# Calculated Poisson's ratio, Debye temperature and longitudinal speed of sound of crystals that contain silicon

The table below lists Poisson's ratio, Debye temperature and longitudinal speed of sound for 6 crystals that contain silicon, all calculated at the rSCAN level with VASP.

\begin{tabular}{lrrrr}
\hline
crystal & structure & Poisson's ratio & elastic Debye temperature (K) & longitudinal speed of sound (km/s) \\
\hline
SiC & zinc blende & 0.1527 & 1199 & 12.45 \\
SiGe & zinc blende & 0.2017 & 478 & 6.60 \\
Si2Ge & I4\_1/amd & 0.2049 & 524 & 7.21 \\
Si4GeSn & I-4m2 & 0.2181 & 452 & 6.48 \\
HfPtSi & half-Heusler & 0.3153 & 313 & 4.79 \\
HfSiC2 & P3m1 & 0.3229 & 439 & 6.05 \\
\hline
\end{tabular}

The order by Debye temperature is the same as the order by longitudinal speed of sound, for every crystal in the table. At 1199 K, the Debye temperature of SiC is the highest in the set, while HfPtSi comes lowest with 313 K.